This table contains calculated change in volume per atom, maximum gap near the Fermi level and distance to the site's neighbours for 10 phosphorus-doped crystals. Method: r2SCAN. Program: unnamed code.

| crystal | crystal structure | defect | change in volume (%) | max. gap near the Fermi level (eV) | mean distance to neighbours (Å) |
|---|---|---|---|---|---|
| Li2O | Pnma | P-doped, cell of 48 atoms | 7.9 | 4.09 | 2.34 |
| KBe2BO3F2 | R32 | P-doped, cell of 36 atoms | 9.2 | 2.92 | 1.86 |
| Na2MgC2O6 | R-3 | P-doped, cell of 44 atoms | 7.2 | 2.05 | 1.76 |
| SrCa4O5 | C2/m | P-doped, cell of 30 atoms | 5.2 | 1.98 | 2.70 |
| Ga2TeSe2 | I4_1md | P-doped, cell of 30 atoms | −0.7 | 1.79 | 2.34 |
| SrZrO3 | Pnma | P-doped, cell of 40 atoms | 3.3 | 1.62 | 2.47 |
| Sr3Al2O6 | I4/mmm | P-doped, cell of 44 atoms | 4.3 | 1.21 | 2.24 |
| MoO2 | fluorite | P-doped, cell of 48 atoms | 2.7 | 1.03 | 2.29 |
| PbSe | rock salt | P-doped, cell of 32 atoms | −1.3 | 0.47 | 2.96 |
| ZnIn2SnAs4 | I-42m | P-doped, cell of 32 atoms | −0.7 | 0.23 | 2.53 |

Crystals with a larger maximum gap near the Fermi level tend to have a larger change in volume per atom. An exception is P-doped Ga2TeSe2: its maximum gap near the Fermi level is larger than that of P-doped Sr3Al2O6 (1.79 eV against 1.21 eV), but its change in volume per atom is smaller (−0.7 % against 4.3 %).

The maximum gap near the Fermi level is largest for P-doped Li2O (4.09 eV) and smallest for P-doped ZnIn2SnAs4 (0.23 eV). The 7 crystals that contain oxygen have a mean maximum gap near the Fermi level of 2.13 eV, the remaining ones a mean of 0.83 eV.